Calculated values of volume per atom and band gap, crystals of space group P6_3mc

For 9 crystals of space group P6_3mc, the volume per atom and band gap were calculated with r2SCAN in the unnamed plane-wave code. The results are given below.

```
crystal  volume per atom (Å³)  band gap (eV)
H4NF                     10.1           6.56
BN                        5.9           6.08
AlN                      10.4           4.67
ZnS                      19.6           2.72
GaN                      11.4           2.26
SnO                      21.6           1.67
ZnO                      11.8           1.18
CdSe                     28.9           1.07
NaFeN                    12.4           0.55
```

Ranked by volume per atom, the crystals largely fall in the reverse order in band gap, but the match is not exact. The tendency does not hold for ZnS and ZnO. Although ZnS has a larger volume per atom (19.6 Å³ against 11.8 Å³), its band gap is larger (2.72 eV against 1.18 eV). CdSe shows the largest volume per atom in the table (28.9 Å³). The smallest volume per atom belongs to BN (5.9 Å³). The 5 crystals that contain nitrogen have a mean volume per atom of 10.0 Å³, against 20.5 Å³ for the others. Replacing one element by the next heavier one in its group raises the volume per atom at every step: BN 5.9 Å³, AlN 10.4 Å³, GaN 11.4 Å³.